Each row gives the calculated gap between filled and empty levels, defect formation energy and maximum atomic spin moment of one of 7 point defects in crystals that contain hafnium (PBEsol, VASP).

| crystal | crystal structure | defect | gap between filled and empty levels (eV) | defect formation energy (eV) | max. spin moment of an atom (μB) |
|---|---|---|---|---|---|
| HfGeSn2O8 | Immm | Sn vacancy, cell of 23 atoms | 0.000 | 11.41 | 0.73 |
| HfZn2GeO6 | R3 | Hf vacancy, cell of 39 atoms | 0.000 | 15.24 | 0.33 |
| HfTiCo2Sb2 | R3m | Hf-on-Sb antisite (4-fold site), cell of 24 atoms | 0.000 | 3.05 | 0.15 |
| Zr3HfO8 | Pmm2 | F interstitial, cell of 25 atoms | 0.000 | 0.70 | 0.08 |
| Sc4ZrHfO10 | Amm2 | Hf interstitial, cell of 33 atoms | 0.000 | 2.60 | 0.27 |
| Zr2HfTiO8 | I-4 | Cu interstitial, cell of 25 atoms | 0.016 | 4.30 | 0.41 |
| HfSn3O8 | Cmmm | Sn vacancy (site 2 of 2), cell of 23 atoms | 0.000 | 11.80 | 0.60 |

The Hf vacancy in HfZn2GeO6 has the highest defect formation energy in the table, 15.24 eV, and the F interstitial in Zr3HfO8 the lowest, 0.70 eV. Broadly, defect formation energy and maximum atomic spin moment rise together, so a higher defect formation energy usually means a larger maximum atomic spin moment. The trend fails for the Hf vacancy in HfZn2GeO6 against the Sn vacancy in HfGeSn2O8. With the higher defect formation energy (15.24 eV against 11.41 eV), the Hf vacancy in HfZn2GeO6 has the smaller maximum atomic spin moment (0.33 μB against 0.73 μB).